For 13 crystals of space group I4/mmm, transverse speed of sound and elastic constant C44 were computed using PET-OMat-S in UPET, and the results are collected below.

```json
[
  {"crystal": "Al2Fe", "transverse speed of sound (km/s)": 4.51, "C44 (GPa)": 153.83},
  {"crystal": "Ti2VCN2", "transverse speed of sound (km/s)": 5.63, "C44 (GPa)": 145.87},
  {"crystal": "YSc2AlN4", "transverse speed of sound (km/s)": 5.32, "C44 (GPa)": 139.65},
  {"crystal": "GaIn2N3", "transverse speed of sound (km/s)": 3.51, "C44 (GPa)": 128.58},
  {"crystal": "AgRu3", "transverse speed of sound (km/s)": 2.92, "C44 (GPa)": 128.55},
  {"crystal": "Ti2NbN3", "transverse speed of sound (km/s)": 4.62, "C44 (GPa)": 99.08},
  {"crystal": "Cu8Pt", "transverse speed of sound (km/s)": 2.21, "C44 (GPa)": 76.66},
  {"crystal": "VCu8", "transverse speed of sound (km/s)": 2.25, "C44 (GPa)": 76.43},
  {"crystal": "Ta8Pt", "transverse speed of sound (km/s)": 1.84, "C44 (GPa)": 63.13},
  {"crystal": "TiW2", "transverse speed of sound (km/s)": 2.02, "C44 (GPa)": 49.13},
  {"crystal": "Zr2TaP3", "transverse speed of sound (km/s)": 3.14, "C44 (GPa)": 42.71},
  {"crystal": "TiGa5Cu2", "transverse speed of sound (km/s)": 2.13, "C44 (GPa)": 31.32},
  {"crystal": "Ba2HfSe2S2", "transverse speed of sound (km/s)": 2.22, "C44 (GPa)": 18.06}
]
```

Crystals with a higher transverse speed of sound mostly have a higher elastic constant C44 as well, though not in every case. Compare Zr2TaP3 with Cu8Pt. The transverse speed of sound of Zr2TaP3 is 3.14 km/s, that of Cu8Pt 2.21 km/s, and yet the elastic constant C44 of Zr2TaP3 (42.71 GPa) is lower than that of Cu8Pt (76.66 GPa).

At 5.63 km/s, the transverse speed of sound of Ti2VCN2 is the highest in the set, while Ta8Pt sits at the bottom with 1.84 km/s. Averaged over the 4 crystals that contain nitrogen, the transverse speed of sound is 4.77 km/s, against 2.58 km/s for the rest. Cu8Pt and Ba2HfSe2S2 have nearly the same transverse speed of sound (2.21 km/s and 2.22 km/s) but clearly different elastic constants C44: 76.66 GPa and 18.06 GPa.